## Fermi velocity and lattice parameter a of crystals of space group R3m that contain carbon

Listed here are 16 crystals of space group R3m that contain carbon together with their Fermi velocity and lattice parameter a, which were obtained from r2SCAN calculations in VASP.

```
crystal,mean Fermi velocity (×10⁵ m/s),a (Å)
TaNbCN,8.27,3.145
HfTiCN,6.82,3.145
ZrTiCN,6.82,3.170
TaAlSiC,6.76,3.038
HfWCN,6.71,3.153
WMoC,6.08,2.971
NbMoCN,5.40,3.131
HfMoCN,5.35,3.152
TaMoSiC,3.90,3.105
NbMoSiC,3.65,3.130
TiMoSiC,3.55,3.074
TiNbC,3.47,3.115
ZrTiC,3.24,3.219
MoSiC2,3.19,3.106
YNbCS,3.19,3.456
CrMoSiC,3.16,2.921
```

Within this set, the Fermi velocity does not follow the lattice parameter a in any obvious way. Despite nearly equal lattice parameter a (3.145 Å for HfTiCN, 3.130 Å for NbMoSiC), these two crystals differ clearly in Fermi velocity (6.82 ×10⁵ m/s and 3.65 ×10⁵ m/s).

A mean Fermi velocity of 6.56 ×10⁵ m/s is found for the 6 entries that contain nitrogen, while the remaining entries give 4.02 ×10⁵ m/s. With 8.27 ×10⁵ m/s, TaNbCN shows the highest Fermi velocity in the table, while the lowest Fermi velocity, 3.16 ×10⁵ m/s, belongs to CrMoSiC.